Below are calculated values of bulk modulus, transverse speed of sound, elastic constant C33 and mean nearest-neighbour distance for 7 crystals of two elements. The calculations used PBEsol in VASP.

```
crystal,bulk modulus (GPa),transverse speed of sound (km/s),C33 (GPa),mean nearest-neighbour distance (Å)
NbO2 (rutile),254,4.049,353,2.0110
CuIr (WC type),266,2.425,397,2.6299
In2Co (I4/mcm),56,2.318,83,2.6494
CdCu5 (P6/mmm),127,2.317,225,2.4846
TiS2 (I-42d),14,1.905,34,2.2598
CsBi (P4/mmm),25,1.635,63,3.5285
RbN3 (R-3m),16,1.303,39,1.6353
```

The highest bulk modulus here is 266 GPa, for CuIr. The lowest is 14 GPa, for TiS2. Ranking the table by bulk modulus gives the same sequence as ranking it by elastic constant C33, without exception.